### Computed density of states near the Fermi level, work function, surface energy and mean nearest-neighbour distance of films that contain molybdenum

This data set lists the density of states near the Fermi level, work function, surface energy and mean nearest-neighbour distance of 13 films that contain molybdenum, all calculated with PBEsol in VASP.

| crystal | crystal structure | film | DOS within 0.2 eV of the Fermi level (states/eV per atom) | work function (eV) | surface energy (J/m²) | mean nearest-neighbour distance (Å) |
|---|---|---|---|---|---|---|
| WMoO4(010) | Cmmm | 14.0 Å | 0.3 | 5.35 | 1.47 | 1.95 |
| VMoN2(10-10) | P-3m1 | 9.6 Å | 0.5 | 4.42 | 2.37 | 2.02 |
| Ta2Nb2Mo2C3(001) | C2/m | 14.0 Å | 0.5 | 4.53 | 2.58 | 2.13 |
| Nb3MoCN2(100) | I4mm | 10.9 Å | 0.6 | 3.63 | 1.69 | 2.09 |
| Ta2WMo2(100) | C2/m | 19.4 Å | 0.6 | 4.06 | 3.22 | 2.67 |
| MoC(110) | zinc blende | 8.2 Å | 0.6 | 4.97 | 2.07 | 1.96 |
| HfMoN2(100) | Pnnm | 10.1 Å | 0.6 | 4.07 | 2.35 | 2.16 |
| Ni2Mo(110) | Immm | 6.3 Å | 0.9 | 4.96 | 2.58 | 2.50 |
| NbW2Mo2(010) | Fmmm | 6.7 Å | 0.9 | 4.81 | 3.26 | 2.69 |
| WMo3N2(100) | Imm2 | 4.2 Å | 0.9 | 3.96 | 2.30 | 2.08 |
| TiMo5(100) | P2/m | 8.2 Å | 1.0 | 3.93 | 3.51 | 2.56 |
| NbMo(100) | Cmmm | 9.6 Å | 1.3 | 3.83 | 3.39 | 2.68 |
| Co3Mo(111) | Cu3Au type | 6.1 Å | 1.3 | 5.15 | 2.94 | 2.46 |

There is a tendency, with some exceptions, for the surface energy to be higher in crystals where the mean nearest-neighbour distance is larger. Not every pair follows the trend. Nb3MoCN2(100), whose mean nearest-neighbour distance is larger than that of VMoN2(10-10) (2.09 Å versus 2.02 Å), has a surface energy of 1.69 J/m², which is lower than the 2.37 J/m² found for VMoN2(10-10). The largest mean nearest-neighbour distance in the table belongs to NbW2Mo2(010), at 2.69 Å. The smallest belongs to WMoO4(010), at 1.95 Å.